# Density of states near the Fermi level, degree of spin polarisation near the Fermi level and net spin moment per atom of crystals that contain iron

This page collects 10 crystals that contain iron together with their density of states near the Fermi level, degree of spin polarisation near the Fermi level and net spin moment per atom, which we calculated with PBE using VASP. The crystal structures used here had been relaxed beforehand with LDA.

```json
[
  {"crystal": "Mn2FePd3 (Cmmm)", "DOS within 0.2 eV of the Fermi level (states/eV per atom)": 1.0, "degree of spin polarisation (%)": 8.73, "net moment per atom (μB)": 1.8},
  {"crystal": "Fe3CoNiPt (P3m1)", "DOS within 0.2 eV of the Fermi level (states/eV per atom)": 0.9, "degree of spin polarisation (%)": 34.99, "net moment per atom (μB)": 1.7},
  {"crystal": "Mn2FePt3 (Cmmm)", "DOS within 0.2 eV of the Fermi level (states/eV per atom)": 1.1, "degree of spin polarisation (%)": 16.24, "net moment per atom (μB)": 1.6},
  {"crystal": "FeCo2Ni (P4/mmm)", "DOS within 0.2 eV of the Fermi level (states/eV per atom)": 0.9, "degree of spin polarisation (%)": 47.98, "net moment per atom (μB)": 1.5},
  {"crystal": "Mn2FeCoB4 (Pm)", "DOS within 0.2 eV of the Fermi level (states/eV per atom)": 0.5, "degree of spin polarisation (%)": 44.26, "net moment per atom (μB)": 0.6},
  {"crystal": "FeNiPt2Si2 (R-3m)", "DOS within 0.2 eV of the Fermi level (states/eV per atom)": 0.5, "degree of spin polarisation (%)": 33.95, "net moment per atom (μB)": 0.5},
  {"crystal": "Ba2GaFeO4F2 (I4/mmm)", "DOS within 0.2 eV of the Fermi level (states/eV per atom)": 0.4, "degree of spin polarisation (%)": 64.95, "net moment per atom (μB)": 0.4},
  {"crystal": "YFe2CoH6 (Amm2)", "DOS within 0.2 eV of the Fermi level (states/eV per atom)": 0.6, "degree of spin polarisation (%)": 46.33, "net moment per atom (μB)": 0.3},
  {"crystal": "FeNiB2 (Amm2)", "DOS within 0.2 eV of the Fermi level (states/eV per atom)": 0.4, "degree of spin polarisation (%)": 6.74, "net moment per atom (μB)": 0.2},
  {"crystal": "La2Fe3AuSi4 (P-4m2)", "DOS within 0.2 eV of the Fermi level (states/eV per atom)": 0.7, "degree of spin polarisation (%)": 13.25, "net moment per atom (μB)": 0.1}
]
```

The net spin moment per atom ranges from 0.1 μB for La2Fe3AuSi4 up to 1.8 μB for Mn2FePd3. The net spin moment per atom and the density of states near the Fermi level broadly move together here, with a larger net spin moment per atom typically paired with a higher density of states near the Fermi level. Ba2GaFeO4F2 and La2Fe3AuSi4 break the pattern: Ba2GaFeO4F2 has the larger net spin moment per atom of the two (0.4 μB versus 0.1 μB), and still its density of states near the Fermi level (0.4 states/eV per atom) is lower than that of La2Fe3AuSi4 (0.7 states/eV per atom). If we separate out the 3 crystals that contain manganese, their mean net spin moment per atom is 1.3 μB, against 0.7 μB for the remainder of the table.